For 17 point defects in crystals that contain magnesium, the maximum shift of a host atom and maximum gap near the Fermi level were calculated with PBE, using VASP, and the results are collected in the table.

```
crystal     crystal structure                                               defect  max. shift of a host atom (Å)  max. gap near the Fermi level (eV)
MgPbTeSe                  R3m                    Cu interstitial, cell of 29 atoms                          0.366                                 0.6
Mg3CdS4                 Pm-3m                    Li interstitial, cell of 33 atoms                          0.301                                 0.6
Mg2Zn3CdO6               P3m1            O vacancy (site 4 of 6), cell of 35 atoms                          0.311                                 0.7
MgZnSe2                  R-3m                         Zn vacancy, cell of 27 atoms                          0.127                                 0.8
MgZnCdO3                 P3m1                    Li interstitial, cell of 25 atoms                          0.381                                 0.9
Mg2Cd3Te5                 R3m           Te vacancy (site 2 of 5), cell of 29 atoms                          1.141                                 1.0
SrMg2Sb2                P-3m1                         Sr vacancy, cell of 29 atoms                          0.077                                 1.0
Mg3Zn2CdO6                 Cm    Cd-on-Zn antisite (site 1 of 2), cell of 36 atoms                          0.203                                 1.3
MgZn3O4                  Pmm2           Zn vacancy (site 2 of 2), cell of 31 atoms                          0.218                                 1.4
Mg3TeSeS                 P3m1                         Te vacancy, cell of 53 atoms                          0.578                                 1.4
MgCdS2                   R-3m                     O interstitial, cell of 29 atoms                          0.723                                 1.6
MgZn7O8                    Pm            O vacancy (site 2 of 8), cell of 31 atoms                          0.279                                 1.6
MgZn2CdS4                  Pm    Mg-on-Zn antisite (site 1 of 2), cell of 32 atoms                          0.081                                 2.0
MgZnO2                   C2/m  O vacancy (next to 3 Mg and 3 Zn), cell of 31 atoms                          0.335                                 2.1
CaMgH4                 P2_1/m                  Ca-on-Mg antisite, cell of 24 atoms                          0.482                                 2.5
MgAl2O4                spinel                         Al vacancy, cell of 27 atoms                          0.232                                 4.2
Rb2CaMgF6               Fm-3m                    Mg interstitial, cell of 31 atoms                          1.129                                 4.8
```

Close agreement in maximum shift of a host atom between the Te vacancy in Mg2Cd3Te5 and the Mg interstitial in Rb2CaMgF6, at 1.141 Å and 1.129 Å, is not matched in maximum gap near the Fermi level, which comes to 1.0 eV and 4.8 eV respectively. The maximum shift of a host atom and the maximum gap near the Fermi level show no clear relation in this table.